For 8 crystals that contain magnesium, the table gives the band gaps as calculated with PBE0@PBE in GPAW. The geometries used here were relaxed with PBEsol beforehand. The mean atomic mass follows from the formula alone and was not calculated.

| crystal | structure | band gap (eV) | mean atomic mass (u) |
|---|---|---|---|
| MgGeAs2 | Pna2_1 | 2.2 | 61.69 |
| BaMgS2 | P4/mmm | 2.5 | 56.44 |
| Mg3Zn3Se2S4 | Cm | 3.2 | 46.27 |
| MgZn5S6 | P3m1 | 4.2 | 45.30 |
| Mg2SeS | R3m | 4.4 | 39.91 |
| Mg5ZnO6 | C2/m | 6.2 | 23.57 |
| Mg4SiGeO8 | P3m1 | 6.6 | 23.28 |
| Ca2MgP2H4O10 | P-1 | 8.3 | 17.39 |

The ranking by mean atomic mass is the ranking by band gap reversed, for all crystals here. Mean band gap: 7.0 eV for the 3 crystals that contain oxygen, 3.3 eV for the others.